# Computed minimum direct gap, electron affinity and mean nearest-neighbour distance of selected films that contain magnesium

The table lists the minimum direct gap, electron affinity and mean nearest-neighbour distance of 7 films that contain magnesium, calculated with r2SCAN+D4 in the unnamed plane-wave code.

| crystal | crystal structure | film | minimum direct gap (eV) | electron affinity (eV) | mean nearest-neighbour distance (Å) |
|---|---|---|---|---|---|
| MgO(11-20) | wurtzite | 13.2 Å | 3.8 | 2.02 | 1.94 |
| MgF2(110) | rutile | 16.4 Å | 7.0 | 2.33 | 1.95 |
| Mg3ZnO4(110) | P4/mmm | 6.3 Å | 3.6 | 1.95 | 2.09 |
| MgZnO2(110) | P4/mmm | 12.7 Å | 3.5 | 2.63 | 2.11 |
| MgCdS2(11-20) | P3m1 | 8.1 Å | 3.0 | 3.58 | 2.42 |
| MgCdHg3S5(100) | Imm2 | 8.3 Å | 1.4 | 4.56 | 2.46 |
| Mg2Zn3Te5(010) | R3m | 8.7 Å | 2.7 | 3.02 | 2.64 |

The largest mean nearest-neighbour distance is found for Mg2Zn3Te5(010), the smallest mean nearest-neighbour distance for MgO(11-20). The data show a general trend of mean nearest-neighbour distance falling with increasing minimum direct gap. Compared with MgO(11-20), MgF2(110) has a larger minimum direct gap (7.0 eV against 3.8 eV), while its mean nearest-neighbour distance is larger (1.95 Å against 1.94 Å).